Below are the minimum optical phonon frequency and volume per atom of 11 crystals with the rutile structure. All values were calculated with WC in SIESTA.

```
crystal  min. optical phonon at Γ (cm⁻¹)  volume per atom (Å³)
RuSe2                                -66                20.379
RuS2                                 -71                17.200
PbO2                                 -91                14.766
PdF2                                  61                13.386
SnO2                                  51                12.585
HfO2                                  94                12.414
MgF2                                  52                11.143
NiF2                                 -28                10.938
RuO2                                 173                10.382
GeO2                                 101                 9.696
SiO2                                 199                 7.916
```

The smallest volume per atom in the table belonged to SiO2 (7.916 Å³), the largest to RuSe2 (20.379 Å³). Crystals with a higher minimum optical phonon frequency mostly had a smaller volume per atom. A counterexample was PdF2 compared with NiF2. Its minimum optical phonon frequency of 61 cm⁻¹ exceeded the -28 cm⁻¹ of NiF2, but its volume per atom of 13.386 Å³ was larger than the 10.938 Å³ of NiF2. The tendency also failed for RuSe2 and PbO2. Here RuSe2 was the crystal with the higher minimum optical phonon frequency, -66 cm⁻¹ compared with -91 cm⁻¹, and still its volume per atom was larger than that of PbO2: 20.379 Å³ against 14.766 Å³.

Where the table showed a negative phonon frequency, this stood for an imaginary frequency, and the structure was therefore not stable in this form.